# Crystals of three elements: maximum zone-centre phonon frequency without LO shift and volume per atom

What follows is a table of maximum zone-centre phonon frequency without LO shift and volume per atom for 7 crystals of three elements, computed with RPBE in SIESTA.

| crystal | max. phonon at Γ, no LO shift (cm⁻¹) | volume per atom (Å³) |
|---|---|---|
| Ga3SbAs2 (P3m1) | 242.27 | 27.32 |
| Nb4Cu3Ir (P4/mmm) | 257.52 | 15.69 |
| Mg2PbSe3 (P-3m1) | 294.80 | 25.13 |
| Al3SbAs2 (P3m1) | 354.36 | 26.52 |
| Al2PN (P-4m2) | 505.10 | 15.35 |
| SnPbO3 (cubic perovskite) | 617.54 | 14.75 |
| TiWC (P3m1) | 663.89 | 12.83 |

- By and large, the maximum zone-centre phonon frequency without LO shift is lower for crystals whose volume per atom is larger.
- An exception shows up with Al3SbAs2, whose volume per atom of 26.52 Å³ is larger than that of Nb4Cu3Ir (15.69 Å³). Its maximum zone-centre phonon frequency without LO shift, 354.36 cm⁻¹, is nonetheless higher than the 257.52 cm⁻¹ of Nb4Cu3Ir.
- The largest volume per atom in the table belongs to Ga3SbAs2 at 27.32 Å³, and the smallest to TiWC at 12.83 Å³.